## Calculated density of states near the Fermi level, change in volume per atom and distance to the site's neighbours of point defects in crystals that contain niobium

Below are density of states near the Fermi level, change in volume per atom and distance to the site's neighbours of 6 point defects in crystals that contain niobium, all computed with PBEsol using VASP.

| crystal | crystal structure | defect | DOS within 0.4 eV of the Fermi level (states/eV per atom) | change in volume (%) | mean distance to neighbours (Å) |
|---|---|---|---|---|---|
| NbAl10Mo | R-3 | 10% Zn | 0.40 | -0.2 | 2.8000 |
| TiNbSi2 | Immm | 25% As, +0.5% biaxial strain in the (001) plane | 0.52 | 0.2 | 2.7976 |
| NbRu3 | P4/mmm | 16.7% Cu, −1.6% biaxial strain in the (001) plane | 0.95 | -1.6 | 2.6953 |
| Nb2WMoO8 | Pmmm | 4.17% As | 0.46 | 3.4 | 2.3689 |
| TaNb4N5 | Cm | 20% O | 0.32 | 0.5 | 2.2366 |
| Ta3NbC2 | P2/m | 12.5% B | 0.40 | 0.6 | 2.2088 |

Broadly, a crystal with a larger change in volume per atom has a smaller distance to the site's neighbours. This does not hold for NbAl10Mo with 10% Zn and NbRu3 with 16.7% Cu. Although NbAl10Mo with 10% Zn has the larger change in volume per atom (-0.2 % against -1.6 %), its distance to the site's neighbours of 2.8000 Å is larger than the 2.6953 Å of NbRu3 with 16.7% Cu.